The following table reports calculated defect formation energy, maximum shift of a host atom and gap between filled and empty levels for 6 scandium interstitials, obtained with PBEsol in the unnamed code.

| crystal | crystal structure | defect | defect formation energy (eV) | max. shift of a host atom (Å) | gap between filled and empty levels (eV) |
|---|---|---|---|---|---|
| Sc2Se3 | R-3 | Sc interstitial, cell of 41 atoms | −2.1 | 0.20 | 0.0 |
| Sc2O3 | Ia-3 | Sc interstitial, cell of 41 atoms | 3.2 | 0.60 | 0.0 |
| SrSc2ZrO6 | Pmc2_1 | Sc interstitial, cell of 41 atoms | 5.3 | 0.82 | 0.2 |
| ScAl2N3 | P6_3mc | Sc interstitial, cell of 49 atoms | 5.4 | 1.06 | 0.0 |
| BaSc2Se4O12 | P-1 | Sc interstitial, cell of 39 atoms | −2.7 | 1.12 | 0.1 |
| YSc2InO6 | R3 | Sc interstitial, cell of 41 atoms | 1.3 | 1.76 | 0.3 |

For the majority of entries, a crystal whose gap between filled and empty levels is larger than that of another also has a larger maximum shift of a host atom. For the Sc interstitial in SrSc2ZrO6 and the Sc interstitial in ScAl2N3 the trend is reversed: the Sc interstitial in SrSc2ZrO6 has the larger gap between filled and empty levels of the two (0.2 eV against 0.0 eV), while its maximum shift of a host atom is smaller (0.82 Å against 1.06 Å).

Each defect is neutral, and its energy is stated for atoms exchanged with the pure elements.